# Results for crystals of space group P3m1: mean nearest-neighbour distance and formation energy

The following table gives 12 crystals of space group P3m1 together with their mean nearest-neighbour distance and formation energy, as obtained from PBEsol calculations run in VASP 6.6.1. Unlike the other columns, the mean atomic mass needs no calculation of this kind, since it is fixed by the formula.

```
crystal     mean atomic mass (u)  mean nearest-neighbour distance (Å)  formation energy (eV/atom)
AlAuO2                        64                                 1.89                     −1.3641
Co2NCl                        42                                 1.91                     −0.0239
CaZn2O3                       36                                 2.02                     −1.8836
Li3Ag3H5Br                    36                                 2.13                     −0.1135
Ta2WMoN4                      87                                 2.17                     −0.8954
AlGaInP3                      51                                 2.40                     −0.3560
Si3Ge5Pb3C                    90                                 2.40                      0.4469
MnCrSbP                       65                                 2.43                     −0.1276
Cd5HgSe2S4                    87                                 2.55                     −0.5220
Fe2CuPd                       70                                 2.56                      0.1230
AlSbAs2                       75                                 2.65                      0.0308
GePb2Te2S                    129                                 2.96                     −0.2958
```

- The mean nearest-neighbour distance follows the mean atomic mass fairly well here. In most pairs of crystals, the one with the higher mean atomic mass also has the larger mean nearest-neighbour distance.
- One exception is worth pointing out: Si3Ge5Pb3C has a higher mean atomic mass than Fe2CuPd (90 u against 70 u), but its mean nearest-neighbour distance is smaller, 2.40 Å compared with 2.56 Å.
- We see a further exception when AlAuO2 is compared with Li3Ag3H5Br. Here AlAuO2 has the higher mean atomic mass, 64 u against 36 u for Li3Ag3H5Br. Its mean nearest-neighbour distance, however, is smaller: 1.89 Å for AlAuO2 and 2.13 Å for Li3Ag3H5Br.